## Calculation results for crystals of two elements, density and volume per atom

This table holds calculated density and volume per atom for 12 crystals of two elements. The method was MS2, run in VASP 6.6.1. The column of mean atomic mass is not output of the calculations. It is taken from the formula.

| crystal | structure | density (g/cm³) | volume per atom (Å³) | mean atomic mass (u) |
|---|---|---|---|---|
| PtTe | NiAs type | 12.6 | 21.2 | 161.3 |
| WC | WC type | 15.7 | 10.4 | 97.9 |
| CdTe | zinc blende | 5.8 | 34.6 | 120.0 |
| TaS2 | CdI2 type | 6.6 | 20.5 | 81.7 |
| MnZn | WC type | 8.2 | 12.2 | 60.2 |
| SnO2 | fluorite | 7.7 | 10.8 | 50.2 |
| PbSe | CsCl type | 9.2 | 25.7 | 143.1 |
| BAs | zinc blende | 5.2 | 13.6 | 42.9 |
| Mn3Sb | Cu3Au type | 8.9 | 13.3 | 71.6 |
| BP | zinc blende | 3.0 | 11.6 | 20.9 |
| GaAs | wurtzite | 5.3 | 22.6 | 72.3 |
| KCl | rock salt | 2.0 | 31.2 | 37.3 |

Where the density is higher, the mean atomic mass is mostly higher too. Mn3Sb is an exception. Its density is higher than that of CdTe, 8.9 g/cm³ against 5.8 g/cm³. Yet its mean atomic mass is lower, 71.6 u against 120.0 u. CdTe has the heavier atoms, yet it is the less dense of the two. Its atoms take up more room: 34.6 Å³ per atom against 13.3 Å³ for Mn3Sb. That accounts for it, since density is mean atomic mass over volume per atom. SnO2 and GaAs form another exception. SnO2 has the higher density, 7.7 g/cm³ against 5.3 g/cm³. Its mean atomic mass is nonetheless lower, 50.2 u against 72.3 u. The heavier atoms belong to GaAs. So does the lower density. More room per atom explains this: 22.6 Å³ for GaAs, 10.8 Å³ for SnO2. Density equals mean atomic mass over volume per atom. The density ranges from 2.0 g/cm³ for KCl to 15.7 g/cm³ for WC. The crystals that have the zinc-blende structure number 3. They have a mean density of 4.7 g/cm³. For the rest it is 8.5 g/cm³.